Calculated density and volume per atom of crystals of three elements

Below are the density and volume per atom of 6 crystals of three elements. They were calculated, not measured. The method was PBEsol, and the program was Quantum ESPRESSO. The mean atomic mass is not a result of the calculations. It follows from the formula.

\begin{tabular}{lrrr}
\hline
crystal & density (g/cm³) & volume per atom (Å³) & mean atomic mass (u) \\
\hline
Ni2MoSn (Heusler) & 9.957 & 13.8 & 83 \\
CaCo2S4 (spinel) & 3.831 & 17.7 & 41 \\
AlAgS2 (R-3m) & 4.293 & 19.2 & 50 \\
NaZn4As3 (P4/mmm) & 5.250 & 20.1 & 64 \\
RbAuO (I4/mmm) & 7.011 & 23.6 & 99 \\
SrPbS2 (P4/mmm) & 5.719 & 26.1 & 90 \\
\hline
\end{tabular}

The density ranges from 3.831 g/cm³ for CaCo2S4 to 9.957 g/cm³ for Ni2MoSn. The table shows a tendency. A higher mean atomic mass usually comes with a higher density. RbAuO does not fit this pattern when set beside Ni2MoSn. Its mean atomic mass is higher, 99 u against 83 u. Its density is lower, 7.011 g/cm³ against 9.957 g/cm³. Comparison: RbAuO against Ni2MoSn. The mean atomic mass is larger for RbAuO. Its volume per atom is also larger, 23.6 Å³ against 13.8 Å³. Density equals mean atomic mass divided by volume per atom. The volume difference is the reason RbAuO is less dense. The 3 crystals that contain sulfur have a mean density of 4.614 g/cm³. The others have a mean of 7.406 g/cm³.